Crystals of three elements: volume per atom and density

Below are volume per atom and density of 9 crystals of three elements. The values come from PBE calculations run in the unnamed code. The mass column is derived from the formula alone.

```
crystal,volume per atom (Å³),mean atomic mass (u),density (g/cm³)
In3BiP2 (P3m1),30.6,102.56,5.6
TaCl3F (C2/m),28.2,61.26,3.6
Cd3Hg2S5 (I-4m2),26.4,89.87,5.6
CrTlF4 (I4/mmm),24.4,55.39,3.8
LaHfO (P-6m2),21.8,111.13,8.5
BaScC2 (Cmcm),19.7,51.58,4.4
RbGeF3 (cubic perovskite),18.1,43.02,3.9
Sc2ZrN3 (P6/mmm),13.3,37.19,4.7
Mg2GeN2 (Immm),11.9,29.85,4.2
```

In most pairs of crystals, the one with the higher mean atomic mass also has the larger volume per atom. An exception: LaHfO has a higher mean atomic mass than TaCl3F (111.13 u, 61.26 u), while its volume per atom of 21.8 Å³ is smaller than the 28.2 Å³ of TaCl3F. The largest volume per atom in the table belongs to In3BiP2 (30.6 Å³), the smallest to Mg2GeN2 (11.9 Å³).